Crystals of space group Pmmm: volume per atom and density

The 12 crystals of space group Pmmm in the table below were treated with PBE in the unnamed plane-wave code, and their calculated volume per atom and density are listed. It should be borne in mind that the mean atomic mass is determined by the formula and not by the calculations.

\begin{tabular}{lrrr}
\hline
crystal & volume per atom (Å³) & density (g/cm³) & mean atomic mass (u) \\
\hline
NaB4 & 14.18 & 1.55 & 13 \\
In3SbAs2 & 26.25 & 6.50 & 103 \\
BeH & 12.63 & 0.66 & 5 \\
SrSb2H & 37.49 & 3.68 & 83 \\
MgO & 12.49 & 2.68 & 20 \\
GeB2C3 & 16.81 & 2.15 & 22 \\
Al4Co3Ni & 11.77 & 6.06 & 43 \\
Ga3Sb & 27.30 & 5.03 & 83 \\
HfC4 & 9.78 & 7.70 & 45 \\
AlNi3 & 11.42 & 7.38 & 51 \\
GaPt12Os3 & 15.32 & 20.20 & 186 \\
TiTe2 & 30.73 & 5.46 & 101 \\
\hline
\end{tabular}

At 20.20 g/cm³, the density of GaPt12Os3 is the highest in the set. The lowest value, 0.66 g/cm³, belongs to BeH. Crystals with a higher mean atomic mass generally have a higher density as well. This tendency is not without exceptions. TiTe2 has a higher mean atomic mass than HfC4 (101 u against 45 u), yet its density is lower (5.46 g/cm³ against 7.70 g/cm³). The volume per atom of TiTe2, 30.73 Å³, exceeds that of HfC4, 9.78 Å³, by enough to outweigh its heavier atoms, so TiTe2 is the less dense crystal.